This brief covers 15 crystals of four elements. The densities of states near the Fermi level in the table come from my LDA+SOC calculations in GPAW. I used structures that had already been relaxed with r2SCAN. Mean atomic masses come from the chemical formulas and are not part of the computed results.

| crystal | DOS within 0.2 eV of the Fermi level (states/eV per atom) | mean atomic mass (u) |
|---|---|---|
| CuRuWMo (Pmm2) | 0.76 | 111.10 |
| Ni2Ir3RuSi3 (P3m1) | 0.68 | 97.71 |
| Ti2Ta2Nb2C3 (C2/m) | 0.60 | 75.50 |
| TiTaAl5W (P4/mmm) | 0.56 | 68.45 |
| Ti2TaVSi4 (Pmmm) | 0.56 | 55.00 |
| TiNb2CN2 (P3m1) | 0.46 | 45.62 |
| HfNb2CN2 (P3m1) | 0.43 | 67.39 |
| ZrTiTaAl5 (P4/mmm) | 0.41 | 56.87 |
| TiTaNbAl5 (P4/mmm) | 0.36 | 57.08 |
| ZnGaCuIr (I-4m2) | 0.33 | 97.72 |
| TaW2Si4Ge2 (Cm) | 0.29 | 89.58 |
| Ba2TiSnS6 (P4mm) | 0.27 | 63.36 |
| Zn3TeSeS (P3m1) | 0.25 | 72.46 |
| Cd3TeSeS (P3m1) | 0.23 | 95.98 |
| GaInAsN (P3m1) | 0.10 | 68.37 |

- The highest density of states near the Fermi level in the table belongs to CuRuWMo, at 0.76 states/eV per atom, and the lowest to GaInAsN, at 0.10 states/eV per atom.
- The density of states near the Fermi level does not follow the mean atomic mass in any clear way here.
- Ni2Ir3RuSi3 and Cd3TeSeS share almost the same mean atomic mass, at 97.71 u and 95.98 u, but their density of states near the Fermi level differs, 0.68 states/eV per atom for Ni2Ir3RuSi3 and 0.23 states/eV per atom for Cd3TeSeS.

Whether each crystal here can actually be made is beyond what these calculations show. Some exist only on paper.